The values in this table come from MACE-MPA-0 calculations in MACE 0.3.16 and cover the density, elastic constant C11 and mean nearest-neighbour distance of 8 crystals of space group F-43m.

<table>
<tr><th>crystal</th><th>density (g/cm³)</th><th>C11 (GPa)</th><th>mean nearest-neighbour distance (Å)</th></tr>
<tr><td>Nb2AlCo</td><td>7.32</td><td>194.46</td><td>2.7151</td></tr>
<tr><td>LiMgAuSn</td><td>7.70</td><td>63.20</td><td>2.8960</td></tr>
<tr><td>Cr4AlAuS8</td><td>4.42</td><td>120.77</td><td>2.3492</td></tr>
<tr><td>CaLaMg4</td><td>2.68</td><td>54.64</td><td>3.2883</td></tr>
<tr><td>Au2PdSn</td><td>13.87</td><td>98.69</td><td>2.8874</td></tr>
<tr><td>InAu2Sn</td><td>11.82</td><td>55.89</td><td>3.0593</td></tr>
<tr><td>GaInAgPt</td><td>11.05</td><td>64.07</td><td>2.8759</td></tr>
<tr><td>MgZn4O8</td><td>4.31</td><td>71.99</td><td>2.0297</td></tr>
</table>

The table shows a tendency for the elastic constant C11 to decrease as the mean nearest-neighbour distance increases. The tendency does not hold between Nb2AlCo and MgZn4O8: the mean nearest-neighbour distance is 2.7151 Å for Nb2AlCo and 2.0297 Å for MgZn4O8, but the elastic constant C11 is 194.46 GPa for Nb2AlCo and 71.99 GPa for MgZn4O8, so Nb2AlCo has the higher elastic constant C11.

Of all entries, Nb2AlCo reaches the highest elastic constant C11 (194.46 GPa), while CaLaMg4 shows the lowest (54.64 GPa). Averaged over the 3 crystals that contain magnesium, the elastic constant C11 is 63.28 GPa, compared with 106.78 GPa for the rest.